### A table of sheets that contain vanadium with work function and maximum atomic spin moment

This table lists 9 sheets that contain vanadium. For each one it gives the work function and maximum atomic spin moment. All values were calculated with LDA in GPAW 26.7.0. Structures first, then these numbers. The structures were relaxed with PBE+D3(BJ).

| crystal | form | work function (eV) | max. spin moment of an atom (μB) |
|---|---|---|---|
| VSnS4 | single layer | 6.1 | 0.614 |
| TaVSnS6 | single layer | 5.8 | 0.983 |
| VCl3 | 2 layers | 5.8 | 1.779 |
| VAlSe4 | 2 layers | 5.8 | 0.004 |
| VS2 | parallel, S over V | 5.7 | 0.001 |
| Hf2VSe6 | single layer | 5.6 | 1.070 |
| HfVTe4 | single layer | 5.0 | 1.263 |
| VRhGe2Te6 | single layer | 4.9 | 1.822 |
| VTe2 | single layer | 4.7 | 0.247 |

Sort by the maximum atomic spin moment and look at the work function. It jumps around. No clear relation. The maximum atomic spin moment runs from 0.001 μB for VS2 up to 1.822 μB for VRhGe2Te6.